### Films that contain phosphorus compared by minimum direct gap, ionisation energy and electron affinity

We calculate the minimum direct gap, ionisation energy and electron affinity of 13 films that contain phosphorus with PW91 in SIESTA and collect the values in the table below. A relaxation with PBE provides the crystal structures used here.

| crystal | crystal structure | film | minimum direct gap (eV) | ionisation energy (eV) | electron affinity (eV) |
|---|---|---|---|---|---|
| ZnP2O6(001) | C2/c | 7.1 Å | 2.07 | 6.63 | 4.6 |
| AlP(110) | zinc blende | 5.8 Å | 0.54 | 5.45 | 5.1 |
| CoP2(010) | P2_1/c | 5.5 Å | 0.57 | 5.20 | 4.8 |
| GaInP2(11-20) | R3m | 8.1 Å | 1.63 | 5.20 | 3.8 |
| GaP(110) | – | 12 Å, P at the surface | 1.85 | 5.18 | 4.0 |
| AlGa2SbP2(11-20) | P3m1 | 6.1 Å | 0.29 | 5.02 | 4.7 |
| Al5Ga5In5As9P6(010) | – | 10 Å, P at the surface | 1.05 | 4.99 | 4.1 |
| Ga3AsP2(110) | – | 12 Å, As at the surface | 1.66 | 4.97 | 3.8 |
| InBPN(11-20) | P3m1 | 8.4 Å | 0.52 | 4.81 | 4.3 |
| Al2PN(11-20) | P3m1 | 15.7 Å | 0.53 | 4.79 | 4.3 |
| SrCd2P2(0001) | P-3m1 | 14.6 Å | 0.78 | 4.20 | 3.4 |
| Ga3SbP2(110) | – | 12 Å, Sb at the surface | 0.70 | 4.00 | 3.7 |
| BaCuP(11-20) | P6_3/mmc | 6.3 Å | 0.43 | 2.81 | 2.5 |

In most pairs of crystals, the one with the larger electron affinity also has the higher ionisation energy. InBPN(11-20) breaks the pattern relative to GaInP2(11-20). Its electron affinity is larger (4.3 eV against 3.8 eV), and still its ionisation energy is lower (4.81 eV against 5.20 eV). Al2PN(11-20) and GaP(110) also break the tendency: Al2PN(11-20) has the larger electron affinity (4.3 eV against 4.0 eV), yet its ionisation energy is lower than that of GaP(110) (4.79 eV against 5.18 eV). ZnP2O6(001) has the highest ionisation energy in the table, 6.63 eV, and BaCuP(11-20) the lowest, 2.81 eV.